**Crystals of space group C2/c: calculated formation energy and volume per atom**

For 10 crystals of space group C2/c I computed formation energy and volume per atom at the r2SCAN level in the unnamed plane-wave code. The table gives the values.

| crystal | formation energy (eV/atom) | volume per atom (Å³) |
|---|---|---|
| Na3ClF2 | −2.5814 | 15.681 |
| Sc3GaN4 | −1.6454 | 10.925 |
| SrCuPbO3 | −1.6273 | 14.749 |
| Nb2S5 | −0.8991 | 23.025 |
| Sr2InPd2 | −0.7159 | 25.690 |
| MgH2SO5 | −1.8017 | 9.882 |
| CaCdSi2O6 | −2.7994 | 12.200 |
| YNbO4 | −3.4703 | 12.307 |
| AuO | −0.1170 | 16.020 |
| ScAsS2 | −1.1374 | 22.099 |

Crystals with a higher formation energy mostly have a larger volume per atom as well. MgH2SO5 and YNbO4 are an exception. MgH2SO5 has the higher formation energy (−1.8017 eV/atom against −3.4703 eV/atom). Yet its volume per atom is smaller, at 9.882 Å³ against 12.307 Å³. The highest formation energy in the table belongs to AuO (−0.1170 eV/atom), the lowest to YNbO4 (−3.4703 eV/atom).